# Crystals of three elements and their net spin moment per atom and band gap on the k-point mesh

This table covers net spin moment per atom and band gap on the k-point mesh for 13 crystals of three elements. The numbers come from calculations. They were run in VASP with PBE+U. A gap below 0.1 eV counts as zero. The atomic mass column needs no calculation. The formula fixes it.

```
crystal	structure	mean atomic mass (u)	net moment per atom (μB)	gap on the k-point mesh (eV)
Lu3VO7	C222_1	63	0.0	1.59
SrCoF5	C2/c	35	0.0	2.28
ZnCo7O8	Cm	38	0.2	0.99
MnIn2O5	Cmc2_1	46	0.4	0.30
Ti2MnO4	spinel	31	0.5	0.00
Sr4Fe3F14	P-62m	37	0.6	3.51
Cs3Co2F9	P6_3/mmc	49	0.6	1.85
ScNiO3	Pnma	30	0.6	0.22
GdCo2Ge	Pnma	87	1.4	0.00
Gd6Al4Pt13	Im-3m	156	1.9	0.00
Eu3Ir3Sb4	I-43d	152	2.1	0.00
Eu2MgRu2	P4/mbm	106	3.1	0.00
Gd5Ga2P	Amm2	120	4.8	0.00
```

Averages help here. The 3 crystals that contain fluorine reach a mean band gap on the k-point mesh of 2.55 eV. The rest give a mean of 0.31 eV. There is an inverse trend here. Where the band gap on the k-point mesh is larger, the net spin moment per atom is mostly smaller. An exception is Sr4Fe3F14 compared with ZnCo7O8. Its band gap on the k-point mesh is larger: 3.51 eV versus 0.99 eV. Its net spin moment per atom is larger: 0.6 μB versus 0.2 μB. A further exception follows. For Cs3Co2F9, the band gap on the k-point mesh is 1.85 eV. For MnIn2O5, it is 0.30 eV. So Cs3Co2F9 has the larger band gap on the k-point mesh. But the net spin moment per atom of Cs3Co2F9 is larger, at 0.6 μB against 0.4 μB for MnIn2O5.